**The elastic constant C11, Young's modulus, Debye temperature and band gap of crystals of space group P4/nmm that contain lead**

Each row of the table is one of 6 crystals of space group P4/nmm that contain lead. The columns give the elastic constant C11, Young's modulus, Debye temperature and band gap from PBEsol calculations. VASP 6.6.1 was used for all of them.

```
crystal	C11 (GPa)	Young's modulus (GPa)	elastic Debye temperature (K)	band gap (eV)
PbHCl	83	58	219.47	1.49
PbClF	88	57	210.66	3.35
ZrCuPb2	135	84	202.79	0.00
PbBrF	81	50	186.46	2.47
LaAgPb2	96	68	176.90	0.00
PbIF	60	31	143.02	1.80
```

Down one group, in the series PbClF 3.35 eV, PbBrF 2.47 eV, PbIF 1.80 eV, the band gap decreases steadily. A higher Young's modulus usually means a smaller band gap in this table. The link is a tendency, not an exact one. An exception appears with PbClF and PbIF. Of the two, PbClF has the higher Young's modulus: 57 GPa versus 31 GPa. Its band gap, however, is larger: 3.35 eV versus 1.80 eV.